**Calculated density of states near the Fermi level and substitution energy of sodium-doped crystals**

All density of states near the Fermi level and substitution energy values for the 12 sodium-doped crystals below were calculated in VASP at the PBE level.

```
crystal    crystal structure                                                               defect  DOS within 0.4 eV of the Fermi level (states/eV per atom)  substitution energy (eV)
ZrTi3Si4                  Pm  Na-doped, −2.4% biaxial strain in the (100) plane, cell of 32 atoms                                                      0.437                     3.443
ZrFePdSi2              I-4m2                                           Na-doped, cell of 25 atoms                                                      0.604                     2.251
CaPt2            cubic Laves                                           Na-doped, cell of 24 atoms                                                      0.565                     1.263
HfTaNbC3                P3m1                                           Na-doped, cell of 24 atoms                                                      0.267                     4.919
HfMoC2                 P-3m1                                           Na-doped, cell of 36 atoms                                                      0.385                     3.595
ZrHf                 WC type                                           Na-doped, cell of 36 atoms                                                      0.999                     1.703
HfTiBN                   R3m                                           Na-doped, cell of 28 atoms                                                      0.313                     5.085
ZrTiC2                  R-3m                                           Na-doped, cell of 28 atoms                                                      0.288                     6.854
SrCa3Mg8                P3m1                                           Na-doped, cell of 36 atoms                                                      0.680                     0.554
ZrHfTiN3                P3m1                                           Na-doped, cell of 24 atoms                                                      0.332                     2.070
ZrHfCN                   R3m                                           Na-doped, cell of 28 atoms                                                      0.193                     4.071
Ca4AlBi                 P4mm                                           Na-doped, cell of 24 atoms                                                      0.618                     0.526
```

The density of states near the Fermi level is highest for Na-doped ZrHf, at 0.999 states/eV per atom, and lowest for Na-doped ZrHfCN, at 0.193 states/eV per atom. The density of states near the Fermi level and the substitution energy tend to move in opposite directions: where the density of states near the Fermi level is higher, the substitution energy is mostly lower. This is not without exceptions. Na-doped ZrTi3Si4, whose density of states near the Fermi level of 0.437 states/eV per atom is higher than that of Na-doped ZrHfTiN3 (0.332 states/eV per atom), has a substitution energy of 3.443 eV, which is higher than the 2.070 eV of Na-doped ZrHfTiN3. The comparison of Na-doped ZrHf with Na-doped Ca4AlBi yields an exception too, because the density of states near the Fermi level of Na-doped ZrHf is higher (0.999 states/eV per atom against 0.618 states/eV per atom) and yet its substitution energy is higher, 1.703 eV as opposed to 0.526 eV for Na-doped Ca4AlBi. Averaged over the 4 entries that contain carbon, the density of states near the Fermi level is 0.283 states/eV per atom, compared with 0.569 states/eV per atom for the rest. Each defect is taken as neutral, and its energy is referred to the pure elements as the source and sink of atoms.